For 14 crystals that contain copper, maximum zone-centre phonon frequency without LO shift and Debye temperature were calculated with UPET at the PET-OMat-S level, and the results are collected below.

```json
[
  {"crystal": "FeCuBC", "structure": "Amm2", "max. phonon at Γ, no LO shift (cm⁻¹)": 982, "elastic Debye temperature (K)": 481.8},
  {"crystal": "Cu4Pt", "structure": "R-3m", "max. phonon at Γ, no LO shift (cm⁻¹)": 246, "elastic Debye temperature (K)": 327.9},
  {"crystal": "NiCu2Ag", "structure": "I4/mmm", "max. phonon at Γ, no LO shift (cm⁻¹)": 234, "elastic Debye temperature (K)": 301.1},
  {"crystal": "TiGa5Cu2", "structure": "I4/mmm", "max. phonon at Γ, no LO shift (cm⁻¹)": 230, "elastic Debye temperature (K)": 289.1},
  {"crystal": "Nb2Cu3", "structure": "P4/nmm", "max. phonon at Γ, no LO shift (cm⁻¹)": 229, "elastic Debye temperature (K)": 293.4},
  {"crystal": "Cu5W", "structure": "P6_322", "max. phonon at Γ, no LO shift (cm⁻¹)": 227, "elastic Debye temperature (K)": 295.9},
  {"crystal": "GdCuSb", "structure": "P6_3/mmc", "max. phonon at Γ, no LO shift (cm⁻¹)": 225, "elastic Debye temperature (K)": 269.9},
  {"crystal": "NiCuSnBi", "structure": "P3m1", "max. phonon at Γ, no LO shift (cm⁻¹)": 222, "elastic Debye temperature (K)": 236.9},
  {"crystal": "CuAgRu", "structure": "P3m1", "max. phonon at Γ, no LO shift (cm⁻¹)": 221, "elastic Debye temperature (K)": 328.6},
  {"crystal": "CuAu2Sn3", "structure": "Cm", "max. phonon at Γ, no LO shift (cm⁻¹)": 206, "elastic Debye temperature (K)": 187.2},
  {"crystal": "CuPdSn", "structure": "I4/mmm", "max. phonon at Γ, no LO shift (cm⁻¹)": 199, "elastic Debye temperature (K)": 250.2},
  {"crystal": "ZrCuSn2", "structure": "P4/nmm", "max. phonon at Γ, no LO shift (cm⁻¹)": 193, "elastic Debye temperature (K)": 279.8},
  {"crystal": "NiCuAgSn", "structure": "Pmmm", "max. phonon at Γ, no LO shift (cm⁻¹)": 191, "elastic Debye temperature (K)": 257.4},
  {"crystal": "CoCuSn4", "structure": "P4/mmm", "max. phonon at Γ, no LO shift (cm⁻¹)": 166, "elastic Debye temperature (K)": 209.7}
]
```

- With some exceptions, the crystals whose Debye temperature is higher also show a higher maximum zone-centre phonon frequency without LO shift.
- For CuAgRu and TiGa5Cu2, things go the other way: CuAgRu leads in Debye temperature with 328.6 K against 289.1 K, but its maximum zone-centre phonon frequency without LO shift is lower, at 221 cm⁻¹ compared with 230 cm⁻¹.
- One more exception appears for ZrCuSn2 and NiCuSnBi. Even though ZrCuSn2 has the higher Debye temperature, 279.8 K versus 236.9 K for NiCuSnBi, the maximum zone-centre phonon frequency without LO shift of ZrCuSn2 is lower, with 193 cm⁻¹ versus 222 cm⁻¹.
- At 982 cm⁻¹, the maximum zone-centre phonon frequency without LO shift of FeCuBC is the highest in the set, while CoCuSn4 comes lowest with 166 cm⁻¹.